## Crystals of space group R3 that contain oxygen: lattice parameter a and formation energy

We calculated the lattice parameter a and formation energy for 11 crystals of space group R3 that contain oxygen using PW91 in SIESTA, and the results are gathered in the table. No calculation is behind the mean atomic mass. It is fixed by the composition given in the formula.

\begin{tabular}{lrrr}
\hline
crystal & a (Å) & formation energy (eV/atom) & mean atomic mass (u) \\
\hline
Sc3AlO6 & 5.233 & -3.5094 & 25.8 \\
V3AlO6 & 5.864 & -2.1410 & 27.6 \\
ScAlGa2O6 & 5.083 & -2.6010 & 30.7 \\
NaLiNb2O6 & 5.401 & -2.7078 & 31.2 \\
V3GaO6 & 5.905 & -1.9742 & 31.9 \\
AlGa3O6 & 5.013 & -2.1654 & 33.2 \\
V3InO6 & 6.021 & -1.9252 & 36.4 \\
Li2TaNbO6 & 5.208 & -2.7550 & 38.4 \\
NaLiTaNbO6 & 5.330 & -2.7718 & 40.0 \\
TaNbAg2O6 & 5.581 & -2.0290 & 58.6 \\
TiAlBi2O6 & 5.579 & -2.1023 & 58.9 \\
\hline
\end{tabular}

The largest lattice parameter a in the table belongs to V3InO6, at 6.021 Å. At the other end, AlGa3O6 has the smallest lattice parameter a, at 5.013 Å. The formation energy mostly follows the lattice parameter a. Crystals whose lattice parameter a is larger generally show a higher formation energy. NaLiTaNbO6 runs against this trend. Its lattice parameter a is larger than that of AlGa3O6 (5.330 Å against 5.013 Å), yet its formation energy is lower (−2.7718 eV/atom against −2.1654 eV/atom). The 3 crystals that contain vanadium have a mean lattice parameter a of 5.930 Å. The others average 5.303 Å.